This record gives calculated mean nearest-neighbour distance and band gap for 10 crystals of space group P2/m. The calculations were run in CP2K 2026.2 with PBE+D3. Unlike the other columns, the mean atomic mass came directly from the composition.

| crystal | mean nearest-neighbour distance (Å) | band gap (eV) | mean atomic mass (u) |
|---|---|---|---|
| LiGaH4O4 | 1.186 | 3.15 | 14.5 |
| SnSeS | 2.666 | 0.68 | 76.6 |
| BiSbTe3 | 3.090 | 0.00 | 142.7 |
| Al5Ag | 2.801 | 0.00 | 40.5 |
| MgAl5 | 2.830 | 0.00 | 26.5 |
| Al5Cd | 2.812 | 0.00 | 41.2 |
| BaSrBi4O12 | 2.216 | 1.13 | 69.6 |
| GaCuH4O4 | 1.203 | 0.00 | 20.1 |
| BaSrSb4O12 | 2.119 | 2.40 | 50.2 |
| Si2GeSnO8 | 1.834 | 2.03 | 31.3 |

A mean band gap of 1.74 eV was found for the 5 crystals that contain oxygen, compared with 0.14 eV for the remainder. In most cases, the crystals with the larger band gap showed the smaller mean nearest-neighbour distance. The trend did not hold for SnSeS compared with GaCuH4O4. Although SnSeS had the larger band gap (0.68 eV versus 0.00 eV), its mean nearest-neighbour distance (2.666 Å) was larger than that of GaCuH4O4 (1.203 Å).